Table of density and volume per atom, calculated with r2SCAN in GPAW, covering 10 crystals of space group P4/mmm. Mean atomic mass comes straight from the formula, not from the calculations.

```
crystal       mean atomic mass (u)  density (g/cm³)  volume per atom (Å³)
BaTaNO2                      72.86            8.730                13.859
KFeF3                        30.39            3.652                13.818
NbMoC2                       53.22            8.194                10.785
AlGa                         48.35            4.814                16.678
Sn2Pb2TeSe2S                121.18            6.941                28.989
InAg                        111.34            9.088                20.344
Ti2TaNbCu4                   77.97            8.845                14.639
CdSb                        117.09            7.035                27.639
Cd7Ge                       107.44            8.385                21.277
NiCu                         61.12            9.302                10.911
```

Range of volume per atom: from 10.785 Å³ for NbMoC2 up to 28.989 Å³ for Sn2Pb2TeSe2S. There is a general tendency here for a larger volume per atom to go with a higher mean atomic mass. The trend fails for KFeF3 and NbMoC2. Although the volume per atom of KFeF3 is larger (13.818 Å³, against 10.785 Å³), its mean atomic mass is lower, at 30.39 u against 53.22 u. Matching volume per atom does not mean matching mean atomic mass here. BaTaNO2 (13.859 Å³) has a mean atomic mass of 72.86 u, KFeF3 (13.818 Å³) one of 30.39 u.